### Computed mean nearest-neighbour distance, electron mean free path at 300 K and basal-plane phonon-limited resistivity at 300 K of crystals of space group I4/mcm

Calculations with PBEsol in the unnamed plane-wave code gave the mean nearest-neighbour distance, electron mean free path at 300 K and basal-plane phonon-limited resistivity at 300 K of 9 crystals of space group I4/mcm, which are listed in the table.

\begin{tabular}{lrrr}
\hline
crystal & mean nearest-neighbour distance (Å) & electron mean free path at 300 K (nm) & basal-plane phonon-limited resistivity at 300 K (μΩ cm) \\
\hline
Al5Co & 2.49 & 8 & 32 \\
Ir3Ge & 2.52 & 4 & 84 \\
Al5Ru & 2.55 & 5 & 40 \\
Al5Rh & 2.56 & 7 & 36 \\
Al5Cu & 2.57 & 11 & 11 \\
Al5Pd & 2.60 & 14 & 20 \\
Al5Pt & 2.60 & 15 & 29 \\
In2Ag & 2.90 & 10 & 10 \\
Na2Au & 2.95 & 34 & 10 \\
\hline
\end{tabular}

- In most pairs of crystals, the one with the higher basal-plane phonon-limited resistivity at 300 K had the smaller mean nearest-neighbour distance.
- Not every pair followed it. Al5Ru had a higher basal-plane phonon-limited resistivity at 300 K than Al5Co (40 μΩ cm against 32 μΩ cm), but a mean nearest-neighbour distance of 2.55 Å, which was larger than the 2.49 Å of Al5Co.
- Of all entries, Na2Au had the largest mean nearest-neighbour distance, at 2.95 Å, and Al5Co the smallest, at 2.49 Å.